# Mean nearest-neighbour distance and formation energy of crystals of four elements

The values in the table are computed ones: the mean nearest-neighbour distance and formation energy of 14 crystals of four elements, from PET-OMat-S runs in UPET. Unlike the other columns, the mean atomic mass needs no calculation. It follows from the formula.

```
crystal,structure,mean atomic mass (u),mean nearest-neighbour distance (Å),formation energy (eV/atom)
Hg5TeSe3S,Imm2,139.95,2.707,-0.16
Mg4SiSn3N8,P3m1,37.09,1.958,-0.45
Ti2CoNiSi2,P2_1/m,44.92,2.391,-0.82
YSc2AlN4,C2,32.73,2.169,-1.60
Zn5Te2Se2S,Cm,77.21,2.477,-0.61
Zr3HfC3N,R3m,62.78,2.307,-1.20
BaAg2SnSe4,I222,98.46,2.682,-0.74
Ti2TaPdSi4,Pmmm,61.93,2.556,-0.39
Mg5ZnCdSe7,Imm2,60.87,2.736,-1.00
In2CuAgSe4,Ama2,89.62,2.504,-0.39
Al2GaInN4,P1,36.82,1.950,-0.81
La3Mg3GaTl2,P-6,107.57,3.081,-0.41
AlIn3BiAs3,Amm2,100.65,2.661,-0.14
NiCuAgSn,Pmm2,87.20,2.676,0.02
```

Most crystals with a higher mean atomic mass also show a larger mean nearest-neighbour distance, but this holds as a tendency rather than a rule. An example that breaks the trend is In2CuAgSe4, which has a higher mean atomic mass than Mg5ZnCdSe7 (89.62 u and 60.87 u) but a mean nearest-neighbour distance that is smaller (2.504 Å and 2.736 Å). In the mean nearest-neighbour distance column the two ends are La3Mg3GaTl2 and Al2GaInN4: La3Mg3GaTl2 has the largest mean nearest-neighbour distance with 3.081 Å, and Al2GaInN4 the smallest mean nearest-neighbour distance with 1.950 Å.